The table below lists the calculated electron affinity, minimum direct gap and ionisation energy of 13 films that contain boron, obtained with PBE in Quantum ESPRESSO 7.5.

| crystal | crystal structure | film | electron affinity (eV) | minimum direct gap (eV) | ionisation energy (eV) |
|---|---|---|---|---|---|
| NbBO4(110) | I4_1/amd | 4.4 Å | 5.355 | 2.54 | 7.8 |
| Ga3B2N5(110) | – | 8 Å, B at the surface | 5.030 | 1.39 | 6.0 |
| B7As2P5(110) | – | 11 Å, As at the surface | 4.911 | 1.40 | 5.3 |
| BSb(110) | – | 8 Å, Sb at the surface | 4.543 | 0.96 | 4.8 |
| B2Te5(100) | I4/m | 12.0 Å | 4.444 | 0.70 | 5.0 |
| B3P2N(110) | – | 10 Å, N at the surface | 4.181 | 0.74 | 4.9 |
| GaBPN(11-20) | R3m | 6.4 Å | 4.024 | 1.26 | 5.3 |
| AlBAs2(11-20) | R3m | 3.7 Å | 4.006 | 1.49 | 5.5 |
| Al3B3AsN5(11-20) | – | 9 Å, As at the surface | 3.640 | 1.72 | 5.1 |
| CsBSe3(001) | P2_1/c | 6.1 Å | 2.974 | 1.55 | 4.5 |
| BN(11-20) | wurtzite | 7.7 Å | 2.647 | 4.25 | 6.6 |
| Al2B5N7(110) | – | 9 Å, Al at the surface | 2.601 | 0.19 | 2.8 |
| LiBO2(110) | I-42d | 7.4 Å | 1.046 | 5.68 | 6.5 |

- Next, set ionisation energy against minimum direct gap. On the whole, the crystals with a higher ionisation energy are those with a larger minimum direct gap.
- Against the tendency, Ga3B2N5(110) combines a higher ionisation energy than Al3B3AsN5(11-20) (6.0 eV against 5.1 eV) with a minimum direct gap that is smaller (1.39 eV against 1.72 eV).
- The minimum direct gap ranges from 0.19 eV for Al2B5N7(110) up to 5.68 eV for LiBO2(110).